### Table of band gaps for crystals that contain iodine

The table lists the band gaps of 10 crystals that contain iodine, calculated with r2SCAN+rVV10 in the unnamed plane-wave code. The mean atomic mass is not a calculated result. It follows from the formula.

| crystal | structure | mean atomic mass (u) | band gap (eV) |
|---|---|---|---|
| BeI2 | CdI2 type | 87.6 | 2.80 |
| BeI2 | Ibam | 87.6 | 4.23 |
| GaI3 | P2_1/c | 112.6 | 2.46 |
| PbI2 | R-3m | 153.7 | 2.59 |
| KI | CsCl type | 83.0 | 4.07 |
| NaI | zinc blende | 74.9 | 4.35 |
| MgI2 | CdI2 type | 92.7 | 4.09 |
| AuI | P4_2/ncm | 161.9 | 1.61 |
| La2PI2 | P-3m1 | 112.5 | 0.00 |
| AgI | rock salt | 117.4 | 1.08 |

A larger band gap generally goes with a lower mean atomic mass. An exception: PbI2, with a larger band gap than La2PI2 (2.59 eV against 0.00 eV), has a mean atomic mass of 153.7 u, which is higher than the 112.5 u of La2PI2. In the table, NaI has the largest band gap, at 4.35 eV, and La2PI2 has the smallest band gap, at 0.00 eV.